### Results for films that contain gallium: mean nearest-neighbour distance and surface energy

With PET-MAD-S 1.6 in UPET, the mean nearest-neighbour distance and surface energy were calculated for 13 films that contain gallium, and the table collects the results.

<table>
<tr><th>crystal</th><th>crystal structure</th><th>film</th><th>mean nearest-neighbour distance (Å)</th><th>surface energy (J/m²)</th></tr>
<tr><td>AlGa5N6(10-10)</td><td>P31m</td><td>9.6 Å</td><td>1.88</td><td>1.91</td></tr>
<tr><td>LiSc2Ga2(100)</td><td>P4/mbm</td><td>13.7 Å</td><td>2.69</td><td>1.45</td></tr>
<tr><td>GaAlN2(110)</td><td>P4/mmm</td><td>14.5 Å</td><td>2.05</td><td>1.26</td></tr>
<tr><td>AlGaInP3(010)</td><td>Imm2</td><td>6.0 Å</td><td>2.39</td><td>0.91</td></tr>
<tr><td>Ga3In2P5(010)</td><td>Cm</td><td>6.0 Å</td><td>2.38</td><td>0.83</td></tr>
<tr><td>LiGaAg2(110)</td><td>Heusler</td><td>6.6 Å</td><td>2.67</td><td>0.82</td></tr>
<tr><td>Ga3As2P(100)</td><td>Imm2</td><td>6.0 Å</td><td>2.38</td><td>0.78</td></tr>
<tr><td>CaGa2Sb2(11-20)</td><td>R-3m</td><td>8.7 Å</td><td>2.67</td><td>0.72</td></tr>
<tr><td>AlGa2SbAs2(11-20)</td><td>P3m1</td><td>4.2 Å</td><td>2.44</td><td>0.54</td></tr>
<tr><td>GaBSbN(11-20)</td><td>P3m1</td><td>5.2 Å</td><td>1.77</td><td>0.35</td></tr>
<tr><td>GaInSbP(11-20)</td><td>R3m</td><td>4.3 Å</td><td>2.45</td><td>0.33</td></tr>
<tr><td>LiGaS2(11-20)</td><td>P3m1</td><td>7.6 Å</td><td>2.23</td><td>0.30</td></tr>
<tr><td>AlGaAsN(11-20)</td><td>P3m1</td><td>3.6 Å</td><td>1.95</td><td>0.14</td></tr>
</table>

The mean nearest-neighbour distance does not follow the surface energy in any clear way here. No crystal in the table exceeds the surface energy of AlGa5N6(10-10) (1.91 J/m²), and none falls below that of AlGaAsN(11-20) (0.14 J/m²). For the 4 crystals that contain antimony, the surface energy averages 0.48 J/m². The remaining crystals average 0.93 J/m².